This table holds maximum shift of a host atom, maximum gap near the Fermi level and outward shift of the neighbours of 14 lithium vacancies, all worked out by calculation in the unnamed plane-wave code with PBE.

```
crystal,crystal structure,defect,max. shift of a host atom (Å),max. gap near the Fermi level (eV),mean outward shift of neighbours (Å)
LiAgO,P-42m,"Li vacancy, cell of 23 atoms",1.193,0.891,0.736
NaLiAg2O2,C2/c,"Li vacancy, cell of 23 atoms",0.401,1.252,0.304
Li4SiO4,P-1,"Li vacancy (site 1 of 4), cell of 53 atoms",0.260,4.823,0.198
LiC,Immm,"Li vacancy, −1% biaxial strain in the (001) plane, cell of 63 atoms",0.260,3.271,0.104
Li2TaNbO6,R3,"Li vacancy (site 1 of 2), cell of 39 atoms",0.212,4.114,0.088
LiAuS,Fddd,"Li vacancy, cell of 23 atoms",0.206,1.645,0.101
Li4Nb3Mn3Te2O16,Cm,"Li vacancy (site 1 of 4), cell of 27 atoms",0.197,0.246,0.147
Li2CuWMoO8,P1,"Li vacancy (site 1 of 2), cell of 25 atoms",0.187,1.544,0.108
LiHO,–,"Li vacancy, sheet, cell of 23 atoms",0.177,3.816,0.175
LiNbO3,R3c,"Li vacancy, cell of 39 atoms",0.152,3.342,0.114
BaLi2GeS4,I-42m,"Li vacancy, cell of 31 atoms",0.095,2.151,0.086
LiBr,rock salt,"Li vacancy, cell of 53 atoms",0.082,4.924,0.082
Li2MgMn3O8,R-3m,"Li vacancy, cell of 27 atoms",0.067,0.813,0.047
Li3N,P6/mmm,"Li vacancy (2-fold site), +1% biaxial strain in the (0001) plane, cell of 31 atoms",0.056,1.012,0.056
```

The smallest maximum shift of a host atom is that of the Li vacancy in Li3N, 0.056 Å. The largest is that of the Li vacancy in LiAgO, 1.193 Å. On the whole, the outward shift of the neighbours is larger where the maximum shift of a host atom is larger. One exception: the Li vacancy in LiC has a larger maximum shift of a host atom than the Li vacancy in LiHO, 0.260 Å against 0.177 Å, but a smaller outward shift of the neighbours, 0.104 Å against 0.175 Å.